Crystals that contain bismuth: volume per atom and density

This entry lists 13 crystals that contain bismuth together with their volume per atom and density, which I obtained from LDA calculations in GPAW. The column with mean atomic mass is taken from the formula, not from any calculation.

```
crystal                volume per atom (Å³)  mean atomic mass (u)  density (g/cm³)
TlBiTe2 (R-3m)                         32.3                 167.1            8.597
TlBiSe2 (R-3m)                         27.6                 142.8            8.592
TlBiS2 (R-3m)                          25.1                 119.4            7.901
GeBi2Te2Se2 (Imm2)                     29.1                 129.1            7.361
CuBiH4 (Cmmm)                          10.6                  46.1            7.189
Mg3Bi2 (C2/m)                          26.6                  98.2            6.135
Bi2Te2Se (R-3m)                        30.6                 150.4            8.174
Al3BiAs2 (P3m1)                        25.0                  73.3            4.861
In4BiP3 (I-42m)                        27.1                  95.1            5.821
TaNbBi2 (Cm)                           21.8                 173.0           13.179
BiSe3 (P4/mmm)                         24.6                 111.5            7.529
LuNiBi (half-Heusler)                  20.1                 147.5           12.165
PtBi2 (Pa-3)                           24.6                 204.3           13.800
```

In this set the volume per atom is smallest for CuBiH4 (10.6 Å³) and largest for TlBiTe2 (32.3 Å³). As far as I can tell, the volume per atom and the mean atomic mass vary independently in this table.